**Minimum direct gap and effective electron mass for a set of crystals of space group Imm2**

This table holds 6 crystals of space group Imm2. For each one it gives the minimum direct gap and effective electron mass, as calculated with PW91 in SIESTA. We did not relax the structures again. They had been relaxed with PBE before. Not every crystal here may be possible to make. Calculations of this kind cannot tell, and some are known only on paper.

```
crystal    minimum direct gap (eV)  electron mass (mₑ)
Si4GeSn                       0.36                 0.3
YScInN3                       1.51                 0.4
HfAl2PbO6                     3.38                 1.1
CaHfAl2O6                     4.15                 1.2
SrHfAl2O6                     4.05                 1.2
BaHfAl2O6                     3.87                 1.6
```

The effective electron mass is largest for BaHfAl2O6 (1.6 mₑ) and smallest for Si4GeSn (0.3 mₑ). The effective electron mass and the minimum direct gap tend to rise together. A larger effective electron mass usually comes with a larger minimum direct gap. CaHfAl2O6 and BaHfAl2O6 are a counterexample. With 1.6 mₑ against 1.2 mₑ, BaHfAl2O6 has the larger effective electron mass. But its minimum direct gap is smaller: 3.87 eV, against 4.15 eV for CaHfAl2O6.